Calculations with PW91 in FLEUR MaX-R8.1 gave the Fermi velocity and maximum atomic spin moment shown here for 11 crystals that contain aluminium. Lattice parameters and atomic positions come from an earlier relaxation with PBE. The mean atomic mass is not a calculated result. It follows from the chemical formula.

| crystal | structure | mean atomic mass (u) | mean Fermi velocity (×10⁵ m/s) | max. spin moment of an atom (μB) |
|---|---|---|---|---|
| TiAl2Co | P3m1 | 40.2 | 1.7 | 0.5 |
| TiAlCoNi | P4mm | 48.1 | 2.6 | 0.7 |
| AlCoNi | half-Heusler | 48.2 | 1.7 | 0.7 |
| ZrMnAlCo | F-43m | 58.0 | 1.4 | 0.9 |
| AlCoNiPt | P4mm | 84.9 | 2.3 | 1.3 |
| AlCo2Cu | P3m1 | 52.1 | 2.7 | 1.8 |
| MnAl2Ag | P4/mmm | 54.2 | 4.3 | 2.1 |
| MnAl2Cu | P4/mmm | 43.1 | 4.6 | 2.2 |
| AlFeCo2 | Heusler | 50.2 | 6.5 | 2.8 |
| AlFeNi2 | P4/mmm | 50.1 | 3.1 | 2.8 |
| AlFeAsN | P3m1 | 42.9 | 3.0 | 3.0 |

TiAl2Co has the smallest maximum atomic spin moment in the table, at 0.5 μB. The largest maximum atomic spin moment, 3.0 μB, is found for AlFeAsN. Crystals with a larger maximum atomic spin moment tend to have a higher Fermi velocity. An exception is AlFeAsN: its maximum atomic spin moment is larger than that of MnAl2Cu (3.0 μB against 2.2 μB), but its Fermi velocity is lower (3.0 ×10⁵ m/s against 4.6 ×10⁵ m/s). For the 3 entries that contain iron, the mean maximum atomic spin moment is 2.9 μB, compared with 1.3 μB for all other entries. Whether each of these crystals can be synthesized is not established by these calculations, and some are known only as hypothetical structures.